# Crystals of space group R3m that contain arsenic: c-axis lattice thermal conductivity at 300 K, density and lattice parameter a

This page collects calculated c-axis lattice thermal conductivity at 300 K, density and lattice parameter a for 9 crystals of space group R3m that contain arsenic. The calculations used r2SCAN as implemented in the unnamed code.

\begin{tabular}{lrrr}
\hline
crystal & c-axis lattice thermal conductivity at 300 K (W/(m K)) & density (g/cm³) & a (Å) \\
\hline
Ga7Sb2As4P & 15 & 5.2 & 4.08 \\
AlGa2In2As5 & 12 & 5.1 & 4.13 \\
Al5As3P2 & 38 & 3.2 & 3.96 \\
CuGeAsTe & 12 & 5.7 & 4.11 \\
Al5SbAs3P & 22 & 3.6 & 4.05 \\
In7Sb6As & 10 & 5.6 & 4.59 \\
GaIn6As7 & 16 & 5.5 & 4.28 \\
Ga5As3P2 & 27 & 4.9 & 3.95 \\
In5As3P2 & 26 & 5.2 & 4.26 \\
\hline
\end{tabular}

The density mostly runs against the c-axis lattice thermal conductivity at 300 K. A crystal whose c-axis lattice thermal conductivity at 300 K is higher usually has a lower density. An exception appears with GaIn6As7, whose c-axis lattice thermal conductivity at 300 K of 16 W/(m K) exceeds that of AlGa2In2As5 (12 W/(m K)). Its density, 5.5 g/cm³, is nevertheless higher than that of AlGa2In2As5, 5.1 g/cm³.

Crystals that contain phosphorus (5 of them) average 26 W/(m K) in c-axis lattice thermal conductivity at 300 K, compared with 12 W/(m K) for the remaining entries. At the two ends of the c-axis lattice thermal conductivity at 300 K range are Al5As3P2, with 38 W/(m K), and In7Sb6As, with 10 W/(m K).